# Table of minimum optical phonon frequency, formation energy and density: crystals of space group R3m that contain carbon

Here are the minimum optical phonon frequency, formation energy and density of 8 crystals of space group R3m that contain carbon. None of these values is taken from experiment: each comes from my own PET-MAD-S 1.6 calculation in UPET.

```json
[
  {"crystal": "Si4GeC5", "min. optical phonon at Γ (cm⁻¹)": 133.69, "formation energy (eV/atom)": -0.1976, "density (g/cm³)": 3.816},
  {"crystal": "Si5Ge2C3", "min. optical phonon at Γ (cm⁻¹)": 74.49, "formation energy (eV/atom)": 0.2477, "density (g/cm³)": 3.855},
  {"crystal": "ZrSiC2", "min. optical phonon at Γ (cm⁻¹)": 156.46, "formation energy (eV/atom)": -0.0469, "density (g/cm³)": 4.437},
  {"crystal": "GeSn6C9", "min. optical phonon at Γ (cm⁻¹)": -198.40, "formation energy (eV/atom)": 1.0348, "density (g/cm³)": 6.099},
  {"crystal": "TiInCN", "min. optical phonon at Γ (cm⁻¹)": -82.21, "formation energy (eV/atom)": -0.2853, "density (g/cm³)": 6.823},
  {"crystal": "Ti4TaC2N3", "min. optical phonon at Γ (cm⁻¹)": 98.12, "formation energy (eV/atom)": -1.5181, "density (g/cm³)": 7.263},
  {"crystal": "HfMoSiC", "min. optical phonon at Γ (cm⁻¹)": 150.64, "formation energy (eV/atom)": -0.4719, "density (g/cm³)": 9.268},
  {"crystal": "Hf2Nb2VC5", "min. optical phonon at Γ (cm⁻¹)": 92.01, "formation energy (eV/atom)": -0.8276, "density (g/cm³)": 9.635}
]
```

The formation energy is highest for GeSn6C9, with 1.0348 eV/atom, and lowest for Ti4TaC2N3, with −1.5181 eV/atom. Crystals with a higher formation energy mostly have a lower density. The tendency does not hold for GeSn6C9 and Si4GeC5: although the formation energy of GeSn6C9 (1.0348 eV/atom) is higher than that of Si4GeC5 (−0.1976 eV/atom), the density of GeSn6C9 (6.099 g/cm³) is higher than that of Si4GeC5 (3.816 g/cm³). The 3 crystals that contain germanium have a mean formation energy of 0.3616 eV/atom. For the others the mean is −0.6300 eV/atom. In the table I list one phonon frequency as negative. That is how an imaginary frequency is written, and it means the structure is not stable in this form.